# Results for the density and shear modulus of crystals of space group Cm that contain carbon

For 11 crystals of space group Cm that contain carbon, the density and shear modulus were computed at the MACE-MPA-0 level with MACE. The values are given in the table.

```
crystal,density (g/cm³),shear modulus (GPa)
Ta3W3C5,14.998,136.12
Hf2Ta3NbC6,12.672,222.40
Ta4Nb2C3,12.472,106.89
Ta2RuCN2,12.238,66.86
HfCrCN,10.650,121.37
TaVCN,10.504,108.40
Ta3Nb4VC8,9.599,79.67
GePb3C2,8.768,16.14
Si4Ge3Sn2C,4.523,28.68
HfTiSi8C10,4.195,98.99
Si6Ge2SnC3,3.952,40.89
```

Across the table, the density and the shear modulus mostly increased together. The comparison of Ta4Nb2C3 with HfCrCN ran counter to this: a density of 12.472 g/cm³ against 10.650 g/cm³ came with a shear modulus of 106.89 GPa against 121.37 GPa, so the shear modulus of Ta4Nb2C3 was lower. The crystals Hf2Ta3NbC6 and Ta4Nb2C3 had nearly the same density (12.672 g/cm³ and 12.472 g/cm³) but clearly different values of shear modulus (222.40 GPa and 106.89 GPa).